### Computed mean nearest-neighbour distance and minimum optical phonon frequency for crystals of space group I4/mmm

The table lists the calculated mean nearest-neighbour distance and minimum optical phonon frequency of 13 crystals of space group I4/mmm, obtained at the MACE-MPA-0 level with MACE 0.3.16. The mean atomic mass in the table was not a result of the calculations. It followed directly from the chemical formula.

| crystal | mean nearest-neighbour distance (Å) | min. optical phonon at Γ (cm⁻¹) | mean atomic mass (u) |
|---|---|---|---|
| SrCaSb | 3.3820 | 59.75 | 83.2 |
| Ca4TaNbAl2O12 | 2.0538 | -219.12 | 34.0 |
| AlAu2 | 2.7695 | 84.38 | 140.3 |
| MoPb2 | 3.0134 | 87.11 | 170.1 |
| Zr2Cd | 3.1476 | 95.93 | 98.3 |
| Ge4SnS5 | 2.5565 | -105.63 | 57.0 |
| InNi4Sn2Sb | 2.6331 | -99.48 | 88.6 |
| W4N3 | 2.1360 | -218.35 | 111.1 |
| La4Pt3O10 | 2.1820 | -209.29 | 76.5 |
| Ti2Pb3O7 | 2.1528 | -138.92 | 69.1 |
| Zr4TiO10 | 2.2009 | -186.35 | 38.2 |
| SrLi2Nb2S7 | 2.4974 | -138.40 | 42.6 |
| HfV3N4 | 2.0856 | -71.93 | 48.4 |

Among these crystals, Zr2Cd had the highest minimum optical phonon frequency, at 95.93 cm⁻¹, and Ca4TaNbAl2O12 the lowest, at -219.12 cm⁻¹. The mean nearest-neighbour distance and the minimum optical phonon frequency tended to go up together in this table. The tendency did not hold for Zr4TiO10 and HfV3N4. Although Zr4TiO10 had the larger mean nearest-neighbour distance, 2.2009 Å against 2.0856 Å, its minimum optical phonon frequency was lower (-186.35 cm⁻¹ against -71.93 cm⁻¹). A similar departure appeared when SrCaSb was set beside MoPb2. Although the mean nearest-neighbour distance of SrCaSb was larger, at 3.3820 Å to 3.0134 Å, its minimum optical phonon frequency was lower, at 59.75 cm⁻¹ against 87.11 cm⁻¹. Averaged over the 4 crystals that contain oxygen, the minimum optical phonon frequency came to -188.42 cm⁻¹. For the others it was -34.07 cm⁻¹.

Where the table listed a negative phonon frequency, it was recording an imaginary one. Any imaginary frequency meant that the structure, as arranged here, was not stable.